Table of elastic constant C11, elastic constant C12, transverse speed of sound and Young's modulus for crystals of three elements

We calculated the elastic constant C11, elastic constant C12, transverse speed of sound and Young's modulus of 14 crystals of three elements with revPBE in GPAW, and the table summarizes the results.

\begin{tabular}{lrrrr}
\hline
crystal & C11 (GPa) & C12 (GPa) & transverse speed of sound (km/s) & Young's modulus (GPa) \\
\hline
GaBP2 (P3m1) & 190.1 & 45.40 & 4.528 & 176 \\
VAlFe2 (Heusler) & 387.5 & 120.42 & 4.507 & 333 \\
GaAlP2 (P3m1) & 145.4 & 50.12 & 3.888 & 116 \\
LiZnP (half-Heusler) & 120.5 & 30.58 & 3.717 & 115 \\
Mg4GeSn (P4/mmm) & 80.3 & 23.68 & 3.064 & 74 \\
GaAlAs2 (P3m1) & 117.8 & 39.55 & 3.007 & 95 \\
Al2SbAs (P-4m2) & 104.9 & 20.18 & 2.950 & 83 \\
LiZnAs (half-Heusler) & 96.5 & 28.32 & 2.927 & 92 \\
Al2SbAs (P3m1) & 99.9 & 34.08 & 2.900 & 80 \\
YNiBi (half-Heusler) & 155.3 & 36.21 & 2.351 & 117 \\
InAlSb2 (P-4m2) & 77.5 & 16.22 & 2.236 & 60 \\
YPtBi (half-Heusler) & 135.0 & 57.17 & 1.937 & 102 \\
RbPbI3 (cubic perovskite) & 29.6 & 4.44 & 1.188 & 15 \\
CsPbI3 (cubic perovskite) & 28.5 & 4.55 & 1.181 & 16 \\
\hline
\end{tabular}

The transverse speed of sound and the Young's modulus tend to go together in this table: a higher transverse speed of sound usually comes with a higher Young's modulus. The trend does not hold for Mg4GeSn and YNiBi. The transverse speed of sound is 3.064 km/s for Mg4GeSn and 2.351 km/s for YNiBi, while the Young's modulus is 74 GPa and 117 GPa respectively, so the Young's modulus of Mg4GeSn is lower. With transverse speeds of sound of 4.528 km/s and 4.507 km/s, GaBP2 and VAlFe2 are hardly different in this respect. Their Young's moduli, 176 GPa and 333 GPa, are clearly apart. The transverse speed of sound ranges from 1.181 km/s for CsPbI3 to 4.528 km/s for GaBP2.